Computed density, density of states near the Fermi level and net spin moment per atom for a set of crystals that contain aluminium

Each row gives the density, density of states near the Fermi level and net spin moment per atom of one of 10 crystals that contain aluminium, as calculated with LDA in VASP.

| crystal | density (g/cm³) | DOS within 0.2 eV of the Fermi level (states/eV per atom) | net moment per atom (μB) |
|---|---|---|---|
| AlNi3 (Cu3Au type) | 7.971 | 1.0 | 0.132 |
| AlCo2Ag (P4/mmm) | 8.632 | 1.2 | 0.456 |
| Cr2AlBi (P2_1) | 9.169 | 1.1 | 0.438 |
| Al2CoNi (P4/mmm) | 6.356 | 0.6 | 0.000 |
| AlInCo4 (P-6m2) | 8.734 | 1.7 | 0.517 |
| AlRuBi2O6 (I4/m) | 9.603 | 0.5 | 0.088 |
| Al2Co3Ni3 (P-6m2) | 7.966 | 1.4 | 0.489 |
| La2AlRuO6 (Fm-3m) | 7.511 | 0.4 | 0.000 |
| TaAlCoRu (Pmmm) | 11.432 | 0.8 | 0.085 |
| Er2Al3Cu (R-3m) | 7.396 | 3.9 | 0.809 |

Mean net spin moment per atom: 0.058 μB for the 3 crystals that contain ruthenium, 0.406 μB for the rest. Crystals with a higher density of states near the Fermi level mostly have a larger net spin moment per atom as well. An exception: Al2CoNi, with density of states near the Fermi level 0.6 states/eV per atom, has a net spin moment per atom of 0.000 μB, while AlRuBi2O6, with density of states near the Fermi level 0.5 states/eV per atom, has 0.088 μB. So Al2CoNi has the higher density of states near the Fermi level, but its net spin moment per atom is smaller.